## Computed density and mean nearest-neighbour distance for crystals of space group Im-3m

Below are 9 crystals of space group Im-3m. The columns give their density and mean nearest-neighbour distance. These values come from PBEsol calculations in CP2K 2026.2. The mean atomic mass is not a calculated result. It follows from the formula.

| crystal | density (g/cm³) | mean nearest-neighbour distance (Å) | mean atomic mass (u) |
|---|---|---|---|
| Ta4Co7Ge6 | 11.59 | 2.468 | 92.48 |
| Zr4Ni7Ge6 | 8.18 | 2.534 | 71.27 |
| Zr4Ir7Ge6 | 13.04 | 2.632 | 126.25 |
| Zr4Pt7Ge6 | 12.53 | 2.674 | 127.43 |
| V3Sb7 | 7.60 | 2.793 | 100.51 |
| Mo3Sb7 | 8.42 | 2.825 | 114.02 |
| W3Sb7 | 10.30 | 2.834 | 140.38 |
| Cs4Cd3PbBr12 | 4.75 | 2.999 | 101.75 |
| Cs4CdPb3Br12 | 4.66 | 3.115 | 111.22 |

Zr4Ir7Ge6 has the highest density in the table, at 13.04 g/cm³. Cs4CdPb3Br12 has the lowest, at 4.66 g/cm³. The mean nearest-neighbour distance mostly falls as the density grows. A few crystals may break this pattern. Zr4Ir7Ge6 and Ta4Co7Ge6 go against this tendency. Zr4Ir7Ge6 has the higher density, 13.04 g/cm³ against 11.59 g/cm³. Yet its mean nearest-neighbour distance is larger, 2.632 Å against 2.468 Å. Consider the 4 crystals that contain germanium. On average their density is 11.33 g/cm³. The other crystals average 7.15 g/cm³.